We calculated the Fermi velocity and density of states near the Fermi level of 16 crystals of space group Cmmm with r2SCAN. The calculations were run in VASP, and the results are collected in the table below. The crystal structures were relaxed beforehand with PBEsol, a different method from the one used for the values here. The mean atomic mass is given from the formula of each crystal. No calculation of the structure enters it.

| crystal | mean atomic mass (u) | mean Fermi velocity (×10⁵ m/s) | DOS within 0.2 eV of the Fermi level (states/eV per atom) |
|---|---|---|---|
| TiSi | 38 | 4.9 | 0.52 |
| ZnAl | 46 | 13.9 | 0.35 |
| Al3Ag | 47 | 11.9 | 0.33 |
| Ti2AlGa | 48 | 3.7 | 0.72 |
| AlGe | 50 | 14.6 | 0.41 |
| FeCo | 57 | 5.6 | 0.51 |
| Ni3Cu | 60 | 3.1 | 0.98 |
| TiNb | 70 | 3.9 | 1.54 |
| AlIn | 71 | 15.4 | 0.44 |
| TiNbGe2 | 72 | 4.5 | 0.47 |
| NbMn | 74 | 4.6 | 1.07 |
| AgRu | 104 | 6.3 | 0.68 |
| Ag3Ru | 106 | 6.4 | 0.54 |
| TaNb | 137 | 5.7 | 1.30 |
| TaMo | 138 | 7.0 | 0.67 |
| VW3 | 151 | 6.0 | 0.45 |

The highest density of states near the Fermi level in the table belongs to TiNb (1.54 states/eV per atom). The lowest density of states near the Fermi level belongs to Al3Ag (0.33 states/eV per atom). As a rule, crystals with a higher density of states near the Fermi level have a lower Fermi velocity, though the tendency is not strict. Compare AgRu with TiNbGe2: the density of states near the Fermi level of AgRu is higher (0.68 states/eV per atom against 0.47 states/eV per atom), while its Fermi velocity is higher (6.3 ×10⁵ m/s against 4.5 ×10⁵ m/s). This runs against the tendency. The 4 crystals that contain niobium have a mean density of states near the Fermi level of 1.09 states/eV per atom. For the others the mean is 0.55 states/eV per atom.